**Computed maximum atomic spin moment, density and degree of spin polarisation near the Fermi level of selected crystals of space group P4/mmm**

Below are the maximum atomic spin moment, density and degree of spin polarisation near the Fermi level of 11 crystals of space group P4/mmm. All values were calculated with r2SCAN in the unnamed plane-wave code.

```
crystal    max. spin moment of an atom (μB)  density (g/cm³)  degree of spin polarisation (%)
CoPt                                    2.2            15.79                             60.7
FeCoPt2                                 3.4            15.36                             35.3
CoNiGe2                                 1.0             8.79                              4.9
Fe5Co4Pd                                3.2             8.64                             38.8
Mn4Co3Pd                                3.7             8.42                             72.7
Fe5Co4Ni                                3.1             8.30                             55.7
Gd4BiSbO4                               6.9             8.27                              2.6
Gd4BiSbC4                               6.9             8.06                              3.3
Ba2HfRuO6                               1.2             7.84                             85.5
SrTiBi2O6                               1.8             6.82                              1.3
Al2CoCu                                 0.8             6.02                             11.1
```

For the 3 crystals that contain bismuth, the mean maximum atomic spin moment comes to 5.2 μB. The remaining crystals have a mean of 2.3 μB. In this table, the maximum atomic spin moment and the density show no clear relation.